## Computed values for crystals that contain tungsten: volume per atom, density and formation energy

The volume per atom, density and formation energy of 12 crystals that contain tungsten are shown below. They were computed with the unnamed plane-wave code at the r2SCAN+SOC level.

```
crystal            volume per atom (Å³)  density (g/cm³)  formation energy (eV/atom)
W3As4 (I4/mmm)                   16.225             12.4                        0.24
W4C3 (Cmmm)                      11.226             16.3                        0.08
W2SiGe3 (Amm2)                   14.643             11.6                        0.06
RhIrW6 (Pm-3)                    15.487             18.7                        0.05
WMo (Fd-3m)                      15.783             14.7                        0.01
AlW2 (P4_2/mnm)                  15.173             14.4                       -0.04
WN (WC type)                     10.182             16.1                       -0.13
W2Si3Ge (Amm2)                   13.813             10.5                       -0.16
AlWMo2 (P4_2/mmc)                15.205             11.0                       -0.19
W2P3 (P-6m2)                     15.644              9.8                       -0.38
ZnWN2 (P6_3/mmc)                  9.823             11.7                       -0.39
Nb4WC2N3 (P-6m2)                 10.884              9.5                       -0.91
```

The density and the formation energy tend to rise together. A higher density usually goes with a higher formation energy. The tendency does not hold for WN and W2SiGe3. The density of WN is higher: 16.1 g/cm³ against 11.6 g/cm³. But its formation energy is lower: -0.13 eV/atom against 0.06 eV/atom. W3As4 has the highest formation energy in the table (0.24 eV/atom). The lowest belongs to Nb4WC2N3 (-0.91 eV/atom). Averaged over the 3 crystals that contain nitrogen, the formation energy is -0.48 eV/atom. Averaged over the others, it is -0.04 eV/atom.